Each row of the table is one of 8 crystals of space group R-3m that contain gallium, and the columns give the basal-plane product of resistivity and mean free path, band gap, volume per atom and basal-plane Drude plasma energy. These values were obtained by calculation with r2SCAN in the unnamed code.

| crystal | basal-plane product of resistivity and mean free path (×10⁻¹⁶ Ω m²) | band gap (eV) | volume per atom (Å³) | basal-plane Drude plasma energy (eV) |
|---|---|---|---|---|
| Li3Ga2 | 14.71 | 0.0 | 14.88 | 5.9 |
| Hf2GaC | 13.05 | 0.0 | 16.12 | 5.3 |
| Ti2GaC | 12.21 | 0.0 | 13.59 | 4.6 |
| V2GaC | 12.09 | 0.0 | 11.90 | 4.0 |
| Nb2GaC | 11.83 | 0.0 | 14.60 | 5.0 |
| AlGaAu | 10.13 | 0.0 | 18.34 | 8.0 |
| GaInP2 | 9.34 | 0.0 | 18.71 | 6.7 |
| Ga2SbP | 9.01 | 0.0 | 20.08 | 7.8 |

Sort the rows by volume per atom and the basal-plane Drude plasma energy mostly climbs along with it, so a larger volume per atom usually means a higher basal-plane Drude plasma energy. Not every pair follows this rule. Hf2GaC has a larger volume per atom than Li3Ga2 (16.12 Å³ against 14.88 Å³), yet its basal-plane Drude plasma energy is lower: 5.3 eV against 5.9 eV.

The largest volume per atom belongs to Ga2SbP (20.08 Å³), the smallest to V2GaC (11.90 Å³). If we take only the crystals that contain carbon, there are 4 of them, and their mean volume per atom is 14.05 Å³. The remaining ones come to 18.00 Å³.